**Maximum atomic spin moment, formation energy and volume per atom of crystals of three elements**

The table lists the maximum atomic spin moment, formation energy and volume per atom of 16 crystals of three elements. All values were calculated with PBE in VASP.

```
crystal	structure	max. spin moment of an atom (μB)	formation energy (eV/atom)	volume per atom (Å³)
Al13Co4Si4	F-43m	0.00	-0.223	14.8
Ca2Co3Sb4	I4/mmm	0.96	-0.361	21.4
Y6Ni16Si7	Fm-3m	0.00	-0.680	14.0
Ca3Mg2Ni13	R-3m	0.39	-0.171	14.0
MnPtSb	I-4m2	3.96	-0.321	20.3
Co3NiCu4	P4/mmm	1.71	0.144	11.5
Hf5MnSn3	P6_3/mcm	0.15	-0.317	20.8
Fe4Ge6Pb	I-42m	0.56	-0.010	15.9
V3Ga2C	P4_132	0.00	-0.376	12.3
Ta2FeC2	P4/mbm	1.73	-0.131	10.9
Li2Co3B	P4_332	1.07	0.002	10.4
Ti2MnRu	P4/mmm	0.72	-0.524	13.9
Y12InCo6	Im-3	0.00	-0.252	23.9
Ca2CoSi3	Pnnm	0.00	-0.399	19.0
Mn3AlAu2	Fd-3m	3.82	0.027	16.8
YVB4	Pbam	0.00	-0.713	10.0
```

In this table, volume per atom and formation energy show no clear relation. The volume per atom ranges from 10.0 Å³ for YVB4 to 23.9 Å³ for Y12InCo6. The volume per atom of Ca3Mg2Ni13 (14.0 Å³) is close to that of Ti2MnRu (13.9 Å³). The formation energy, however, is -0.171 eV/atom for Ca3Mg2Ni13 and -0.524 eV/atom for Ti2MnRu.

PBE usually gives volumes slightly larger than measured. Densities are therefore slightly too low.